Results for crystals that contain tellurium: mean nearest-neighbour distance and density of states near the Fermi level

The table below lists the mean nearest-neighbour distance and density of states near the Fermi level of 8 crystals that contain tellurium, which we calculate with TM in VASP.

```json
[
  {"crystal": "TeS3", "structure": "R-3c", "mean nearest-neighbour distance (Å)": 2.6600, "DOS within 0.2 eV of the Fermi level (states/eV per atom)": 0.442},
  {"crystal": "Hg4TeSe3", "structure": "Cmmm", "mean nearest-neighbour distance (Å)": 2.8668, "DOS within 0.2 eV of the Fermi level (states/eV per atom)": 0.522},
  {"crystal": "ZnTe", "structure": "rock salt", "mean nearest-neighbour distance (Å)": 2.8257, "DOS within 0.2 eV of the Fermi level (states/eV per atom)": 0.486},
  {"crystal": "Cd3PbTe4", "structure": "Pm-3m", "mean nearest-neighbour distance (Å)": 3.0632, "DOS within 0.2 eV of the Fermi level (states/eV per atom)": 0.237},
  {"crystal": "Zn3PbTe4", "structure": "Pm-3m", "mean nearest-neighbour distance (Å)": 2.9416, "DOS within 0.2 eV of the Fermi level (states/eV per atom)": 0.245},
  {"crystal": "MnTe", "structure": "zinc blende", "mean nearest-neighbour distance (Å)": 2.7215, "DOS within 0.2 eV of the Fermi level (states/eV per atom)": 0.351},
  {"crystal": "Hg3PbTe4", "structure": "Pm-3m", "mean nearest-neighbour distance (Å)": 3.0688, "DOS within 0.2 eV of the Fermi level (states/eV per atom)": 0.485},
  {"crystal": "Sc2AsTe", "structure": "R-3m", "mean nearest-neighbour distance (Å)": 2.7578, "DOS within 0.2 eV of the Fermi level (states/eV per atom)": 0.444}
]
```

Comparing the mean nearest-neighbour distance with the density of states near the Fermi level, we see no consistent pattern in this table. Hg3PbTe4 has the largest mean nearest-neighbour distance in the table, 3.0688 Å, and TeS3 has the smallest, 2.6600 Å.